Calculations with PBE in VASP supplied the longitudinal speed of sound, elastic constant C11, electronic permittivity and static permittivity shown here for 7 crystals that contain hafnium.

```
crystal	longitudinal speed of sound (km/s)	C11 (GPa)	electronic relative permittivity	static relative permittivity
HfTiSiGeO8 (I-4m2)	7.58	359	5.10	26
HfSi2SnO8 (I-4m2)	7.32	362	3.98	12
ZrHfO4 (I-4m2)	6.09	331	4.26	15
MgHfO3 (R-3)	5.93	290	3.89	15
Hf3Si3N8 (R3)	5.64	206	6.53	21
Hf2SN2 (P6_3/mmc)	5.26	283	8.64	21
ZrHfPb2O6 (R3m)	4.78	229	5.82	51
```

Crystals with a higher longitudinal speed of sound mostly have a higher elastic constant C11 as well, though not without exceptions. HfTiSiGeO8 and HfSi2SnO8 run against this tendency: HfTiSiGeO8 has the higher longitudinal speed of sound of the two (7.58 km/s against 7.32 km/s), yet its elastic constant C11 is lower (359 GPa against 362 GPa). HfSi2SnO8 has the highest elastic constant C11 in the table, at 362 GPa, and Hf3Si3N8 the lowest, at 206 GPa.